**Computed Fermi velocity and density of states near the Fermi level of selected crystals that contain palladium**

Below are the Fermi velocity and density of states near the Fermi level of 10 crystals that contain palladium. They were calculated, not measured. The method was LDA, and the program was Quantum ESPRESSO. The geometries come from a prior relaxation with PBEsol. Unlike the other columns, the mean atomic mass is fixed by the formula.

| crystal | structure | mean atomic mass (u) | mean Fermi velocity (×10⁵ m/s) | DOS within 0.2 eV of the Fermi level (states/eV per atom) |
|---|---|---|---|---|
| CoNi2Pd | P-6m2 | 70.7 | 2.8 | 1.2 |
| AlCuAgPd | F-43m | 76.2 | 10.8 | 0.3 |
| Pd2SiGe | P4/mmm | 78.4 | 6.6 | 0.5 |
| NiPd | P4/mmm | 82.6 | 2.8 | 1.7 |
| CuAgPdGe | F-43m | 87.6 | 7.7 | 0.4 |
| MnPd2Sb | Heusler | 97.4 | 5.2 | 0.5 |
| FeNiPdPt | Pmmm | 104.0 | 3.0 | 0.9 |
| FeNiPdPt | P2/m | 104.0 | 2.9 | 1.1 |
| PdPtGe | I-4m2 | 124.7 | 9.8 | 0.3 |
| PdPt | P4/mmm | 150.8 | 3.4 | 1.8 |

Taken together, the 4 crystals that contain nickel average 2.9 ×10⁵ m/s in Fermi velocity. The remaining crystals average 7.2 ×10⁵ m/s. Crystals with a higher Fermi velocity mostly have a lower density of states near the Fermi level. PdPt and CoNi2Pd go against this tendency. PdPt has the higher Fermi velocity, 3.4 ×10⁵ m/s against 2.8 ×10⁵ m/s. Yet its density of states near the Fermi level is higher, 1.8 states/eV per atom against 1.2 states/eV per atom.